The ionisation energy, band gap and electron affinity of 6 films with (10-10) faces were obtained from PBE+D4 calculations performed with CP2K 2026.2 and are collected in the table. The calculations were based on structures relaxed in advance with PBEsol.

| crystal | crystal structure | film | ionisation energy (eV) | band gap (eV) | electron affinity (eV) |
|---|---|---|---|---|---|
| SiC(10-10) | P6_3mc | 8.0 Å, H-capped | 5.03 | 2.98 | 2.046 |
| ZnTe(10-10) | P6_3mc | 12.4 Å | 4.28 | 0.46 | 3.813 |
| GaN(10-10) | wurtzite | 11.0 Å | 5.64 | 1.63 | 4.006 |
| ZnS(10-10) | P6_3mc | 7.6 Å | 5.06 | 1.00 | 4.054 |
| BP(10-10) | wurtzite | 13.8 Å | 5.04 | 0.54 | 4.495 |
| ZnO(10-10) | wurtzite | 11.2 Å | 5.84 | 0.96 | 4.881 |

The electron affinity ranges from 2.046 eV for SiC(10-10) to 4.881 eV for ZnO(10-10). Where the ionisation energy is higher, the electron affinity is mostly larger too. Not every pair fits. For GaN(10-10) the ionisation energy is 5.64 eV and the electron affinity is 4.006 eV. For BP(10-10) they are 5.04 eV and 4.495 eV. The electron affinity of GaN(10-10) is smaller, although its ionisation energy is higher. The ionisation energy of SiC(10-10), 5.03 eV, is close to that of ZnS(10-10), 5.06 eV. The electron affinity, however, is 2.046 eV for SiC(10-10) and 4.054 eV for ZnS(10-10).